# Crystals of space group I4/mcm and their calculated volume per atom and formation energy

For 14 crystals of space group I4/mcm, the volume per atom and formation energy listed in the table are results of calculations carried out with VASP 6.6.1 at the PBEsol level.

```
crystal  volume per atom (Å³)  formation energy (eV/atom)
Na2Li                    31.6                        0.05
CuSn2                    20.4                       −0.01
Sr5Si3                   31.1                       −0.43
TiSi2                    15.7                       −0.11
Th2GaH4                  12.9                       −0.59
Ti2Ni                    14.3                       −0.28
Hf2Ni                    17.2                       −0.36
Ca5Si3                   26.1                       −0.52
Co2Ir                    13.0                        0.45
NaGaTe2                  27.6                       −0.56
Na2In                    31.1                       −0.07
La3In4I                  28.5                       −0.81
Zr2Ni                    17.7                       −0.35
TlAgI2                   31.9                       −0.55
```

Within this table, the volume per atom and the formation energy show no clear relation to each other.